Computed band gaps of crystals of space group P4mm

The table summarizes the band gaps computed for 6 crystals of space group P4mm, using the PW91 method as implemented in PySCF. The crystal structures had been relaxed beforehand with PBE. The values of the mean atomic mass are derived from the composition alone and are not results of the calculations.

| crystal | mean atomic mass (u) | band gap (eV) |
|---|---|---|
| Cs2Sn2Br3Cl3 | 84.93 | 0.65 |
| Mn2Al2GaPb | 73.46 | 0.00 |
| Mn2Al2GaGe | 51.03 | 0.00 |
| BaTiO3 | 46.64 | 1.72 |
| SrTiO3 | 36.70 | 1.79 |
| TiGeO3 | 33.70 | 1.74 |

Averaged over the 3 crystals that contain oxygen, the band gap amounts to 1.75 eV. The average over the rest of the table is 0.22 eV. Crystals with a larger band gap tend to show a lower mean atomic mass. One counterexample is found in Cs2Sn2Br3Cl3, whose band gap is larger than that of Mn2Al2GaGe (0.65 eV against 0.00 eV) while its mean atomic mass is higher (84.93 u against 51.03 u).